## Mean nearest-neighbour distance and longitudinal speed of sound of crystals of two elements

Listed here are 18 crystals of two elements together with their mean nearest-neighbour distance and longitudinal speed of sound, each obtained from an MEAM calculation in LAMMPS 22 Jul 2025.

```
crystal   structure  mean nearest-neighbour distance (Å)  longitudinal speed of sound (km/s)
AlNi         P4/mmm                                2.492                                6.54
FeCo      CsCl type                                2.476                                6.32
AlNi           R-3m                                2.532                                6.30
Co7Ni         Fm-3m                                2.498                                6.13
FeNi3    Cu3Au type                                2.513                                6.02
CoNi3        I4/mmm                                2.496                                6.00
Fe4Co3           R3                                2.488                                5.93
CrCo3          R-3m                                2.496                                5.88
Co5Cu         P-6m2                                2.495                                5.83
MnCo3         P-6m2                                2.498                                5.71
TiV            R-3m                                2.827                                5.34
Ni3Cu4         C2/m                                2.513                                5.31
CoCu2        I4/mmm                                2.545                                5.24
NiCu3    Cu3Au type                                2.539                                5.13
NiPd           C2/m                                2.587                                5.07
AlPt           R-3m                                2.594                                4.69
CuAg           R-3m                                2.684                                4.46
NiPt7          P2/m                                2.703                                4.26
```

AlNi (P4/mmm) shows the highest longitudinal speed of sound in the table (6.54 km/s), while the lowest belongs to NiPt7 (4.26 km/s). As a rule, though with some exceptions, the crystals with the larger mean nearest-neighbour distances have the lower longitudinal speeds of sound.

For AlNi (R-3m) (mean nearest-neighbour distance 2.532 Å, longitudinal speed of sound 6.30 km/s) and Co5Cu (mean nearest-neighbour distance 2.495 Å, longitudinal speed of sound 5.83 km/s), the tendency fails: the larger mean nearest-neighbour distance belongs to AlNi (R-3m), yet its longitudinal speed of sound is higher. The 3 crystals that contain iron have a mean longitudinal speed of sound of 6.09 km/s, and the others one of 5.46 km/s.